Computed density, minimum direct gap and lattice parameter a for a set of crystals of space group P3m1

This step of the workflow collects the density, minimum direct gap and lattice parameter a of 10 crystals of space group P3m1, each calculated with PBE+D3(BJ) using GPAW.

| crystal | density (g/cm³) | minimum direct gap (eV) | a (Å) |
|---|---|---|---|
| AlGaInP3 | 3.819 | 1.17 | 3.9610 |
| ZrSnS4 | 4.206 | 1.52 | 3.6479 |
| LiScS2 | 2.369 | 1.47 | 3.9266 |
| Ga3As2P | 4.840 | 0.73 | 3.9808 |
| Cd2HgSeS2 | 5.956 | 0.22 | 4.2134 |
| Al2InP3 | 3.304 | 1.93 | 3.9551 |
| AlGa3Sb4 | 5.206 | 0.17 | 4.3233 |
| MoTeSe | 7.697 | 0.73 | 3.3798 |
| Sn3Se4S2 | 5.559 | 0.90 | 3.7776 |
| Al2Ga5InTe8 | 5.213 | 0.64 | 4.0982 |

In this table, a larger minimum direct gap mostly goes along with a smaller lattice parameter a. MoTeSe and Al2InP3 are one counterexample. The minimum direct gap of Al2InP3 (1.93 eV) is larger than that of MoTeSe (0.73 eV), but the lattice parameter a of Al2InP3 (3.9551 Å) is larger than that of MoTeSe (3.3798 Å).